The following table gives the calculated ionisation energy, band gap and electron affinity for each of 7 films that contain germanium. All values were obtained with PBE0@PBE in GPAW 26.7.0. The crystal structures used here had previously been relaxed with PBEsol.

```
crystal          crystal structure             film  ionisation energy (eV)  band gap (eV)  electron affinity (eV)
GeTe(11-20)                    R3m            8.3 Å                   5.108           1.47                    3.63
Ge3TeSeS(11-20)               P3m1            5.9 Å                   5.310           1.59                    3.72
SiGe(100)                    I-4m2  7.8 Å, H-capped                   5.276           2.46                    2.81
MgGeN2(010)                 Pna2_1           13.3 Å                   6.780           4.23                    2.55
SiGeN2O(100)                  P2_1           19.2 Å                   8.171           5.23                    2.94
Al2Ge2O7(001)                 C2/c            9.1 Å                   9.750           6.14                    3.61
GeO2(0001)                  P3_121            9.5 Å                  10.009           6.21                    3.80
```

- A general tendency may be observed here: the higher the ionisation energy, the larger, as a rule, the band gap.
- The tendency does not hold in every case. Compare Ge3TeSeS(11-20) and SiGe(100): the former has the higher ionisation energy (5.310 eV against 5.276 eV), but its band gap is smaller (1.59 eV against 2.46 eV).
- Of the crystals in the table, GeO2(0001) has the highest ionisation energy, at 10.009 eV, and GeTe(11-20) the lowest, at 5.108 eV.